# Density, lattice parameter b and band gap of crystals of space group Cmcm that contain oxygen

Ran 12 crystals of space group Cmcm that contain oxygen in VASP with PBE+D3(BJ). The table lists the resulting density, lattice parameter b and band gap. Mean atomic mass was taken from the chemical formula. No calculation involved.

```
crystal    density (g/cm³)    b (Å)  mean atomic mass (u)  band gap (eV)
LiHO                  1.80  10.3210                   8.0           3.83
Nb2O5                 4.48   9.9382                  38.0           2.71
LiNbSe2O7             4.16   7.4634                  33.6           2.47
SnPbO3                8.74  11.0876                  74.8           1.83
PbGeO3                8.78  11.0314                  65.6           1.61
NbAgSe2O7             5.05   7.8073                  42.8           1.54
SiPbO3                8.41  11.0866                  56.7           0.73
Sb2O5                 5.48  10.1476                  46.2           0.48
NbCuSe2O7             4.78   7.5467                  38.8           0.27
CuO2                  5.63   9.9851                  31.8           0.00
AuO2                  9.11  10.7267                  76.3           0.00
AgO2                  6.47  10.2803                  46.6           0.00
```

Sorting by lattice parameter b roughly sorts by density too. A larger lattice parameter b mostly goes with a higher density. LiHO and NbAgSe2O7 go against this. Lattice parameter b: 10.3210 Å for LiHO, 7.8073 Å for NbAgSe2O7. Density: 1.80 g/cm³ for LiHO, 5.05 g/cm³ for NbAgSe2O7. So LiHO has the larger lattice parameter b but the lower density.

SnPbO3 has the largest lattice parameter b in the table, 11.0876 Å. LiNbSe2O7 has the smallest, 7.4634 Å. Series with one element swapped down its group: CuO2 9.9851 Å, AgO2 10.2803 Å, AuO2 10.7267 Å. Each step raises lattice parameter b.

Expect the PBE+D3(BJ) band gaps to be smaller than measured ones, as they usually are.